# Volume per atom and density in a set of crystals of three elements

The table below lists volume per atom and density for 12 crystals of three elements, calculated with PBEsol in the unnamed code. The mean atomic mass column comes from the formulas, not from the calculations.

| crystal | structure | volume per atom (Å³) | mean atomic mass (u) | density (g/cm³) |
|---|---|---|---|---|
| Al5InSb6 | C222 | 30.0 | 82 | 4.523 |
| In3SbP2 | I-4m2 | 28.2 | 88 | 5.175 |
| ZnCdAs4 | F222 | 22.6 | 80 | 5.844 |
| InCuSe2 | Cmmm | 20.8 | 84 | 6.697 |
| Ga3In5Pd4 | P-43m | 19.9 | 101 | 8.405 |
| NaMgGa8 | C2/m | 19.3 | 61 | 5.199 |
| ZrV3Si8 | Cm | 13.6 | 39 | 4.766 |
| Al2Cu3Pt3 | R-3m | 13.4 | 104 | 12.894 |
| Ge2CO6 | C222 | 13.1 | 28 | 3.574 |
| VSnO4 | P-42_1m | 10.9 | 39 | 5.936 |
| Ti3GeO8 | Pmmm | 10.1 | 29 | 4.703 |
| LiGaO2 | R-3m | 8.8 | 27 | 5.105 |

Broadly, a higher density comes with a higher mean atomic mass in this table, although the pattern is not strict. For VSnO4 and Al5InSb6 the order is different: VSnO4 has the higher density (5.936 g/cm³ versus 4.523 g/cm³), while its mean atomic mass (39 u) is lower than that of Al5InSb6 (82 u). Density is mean atomic mass divided by volume per atom. The atoms of Al5InSb6 are heavier than those of VSnO4, but they also occupy 30.0 Å³ each compared with 10.9 Å³. The larger volume per atom is therefore what makes Al5InSb6 the less dense crystal. Of all entries, Al2Cu3Pt3 shows the highest density (12.894 g/cm³) and Ge2CO6 the lowest (3.574 g/cm³). NaMgGa8 and LiGaO2 are almost equal in density, at 5.199 g/cm³ and 5.105 g/cm³, but clearly apart in mean atomic mass, at 61 u and 27 u.